A comparison of work function and density of states near the Fermi level in films that contain tantalum

The table gives calculated values of the work function and density of states near the Fermi level for 14 films that contain tantalum. The calculations were done in the unnamed plane-wave code with r2SCAN. A separate method, PBEsol, was used to relax the crystal structures before these calculations were made.

```
crystal,crystal structure,film,work function (eV),DOS within 0.2 eV of the Fermi level (states/eV per atom)
Ta3Nb2W5(100),–,"8 Å, Nb at the surface",3.89,1.019
ZrTa4C5(100),C2/m,18.3 Å,4.47,0.302
Ta5As4(110),I4/m,6.9 Å,3.93,0.422
TaWMo(100),Fmm2,7.9 Å,4.05,0.912
TaWN2(010),Cm,4.5 Å,3.63,0.232
Zr4Ta6C5(11-20),–,"8 Å, Zr at the surface",3.07,0.818
TaNbC2(010),C2/m,7.9 Å,3.84,0.450
TaNbAl6(010),C2/m,5.7 Å,4.43,0.557
TaWMo3(010),Cm,6.7 Å,4.76,0.885
Ta2Ga3(100),P4/m,9.5 Å,3.93,0.433
HfTaNbC3(11-20),P3m1,6.4 Å,3.86,0.360
Ta6Mo(001),C2/m,21.7 Å,3.77,1.016
Ti2Ta3W5(100),–,"8 Å, Ti at the surface",3.73,1.090
TiTaC(110),Imma,8.7 Å,4.06,0.580
```

No clear tendency links the work function to the density of states near the Fermi level in these results. Taking only the 3 crystals that contain molybdenum, the mean density of states near the Fermi level comes out as 0.938 states/eV per atom, compared with 0.569 states/eV per atom for the remaining ones.